## Crystals that contain strontium: calculated band gaps

Using TASK as implemented in GPAW 26.7.0, we computed the band gaps of 11 crystals that contain strontium. The table below summarizes these values. The crystal structures used here had been relaxed beforehand with a different method, r2SCAN. The mean atomic mass is included for reference and is obtained from the formula alone, not from the calculations.

| crystal | structure | band gap (eV) | mean atomic mass (u) |
|---|---|---|---|
| SrCaTi2O6 | Imm2 | 2.96 | 31.94 |
| SrO | rock salt | 5.00 | 51.81 |
| Sr2SeS | P4/mmm | 3.90 | 71.57 |
| SrSe | rock salt | 3.79 | 83.30 |
| SrTiO3 | I4/mcm | 2.73 | 36.70 |
| BaSrHfTiO6 | Pmmm | 3.24 | 54.73 |
| Sr2H3NO6 | P-62m | 3.89 | 24.02 |
| SrHfN2 | R-3m | 1.24 | 73.53 |
| SrSi2 | P4_332 | 0.21 | 47.93 |
| SrCaZr2O6 | Imm2 | 5.00 | 40.61 |
| Sr3P4 | Fdd2 | 1.47 | 55.25 |

- No clear connection between the band gap and the mean atomic mass emerges from these values.
- The mean band gap is 3.80 eV among the 6 crystals that contain oxygen and 2.12 eV among the rest.
- With an almost equal band gap, 3.90 eV for Sr2SeS and 3.89 eV for Sr2H3NO6, the two crystals still differ clearly in their mean atomic mass: 71.57 u against 24.02 u.